Crystals of space group I4_1/amd: volume per atom and density

Listed below are 16 crystals of space group I4_1/amd together with their volume per atom and density. All values were calculated with PBEsol using VASP.

```
crystal	volume per atom (Å³)	density (g/cm³)
Cl	33.99	1.73
Cs	114.14	1.93
Al	18.79	2.38
Si	15.04	3.10
P	14.36	3.58
Ba	55.49	4.11
SnO2	13.77	6.06
Zr	22.52	6.73
Zn	16.11	6.74
PtS2	21.15	6.78
HgH2	13.26	8.46
LaTlO2	18.37	8.48
Mo	16.37	9.73
Pd	15.97	11.06
Tl	30.13	11.26
W	17.14	17.81
```

No clear relation between volume per atom and density is seen in this table. Densities follow from two quantities: the mean atomic mass in u and the volume per atom in Å³. The first is divided by the second, and the quotient times 1.6605 is the density in g/cm³. The density of W, 17.81 g/cm³, is the highest value in the table. At the other end, 1.73 g/cm³ is obtained for Cl.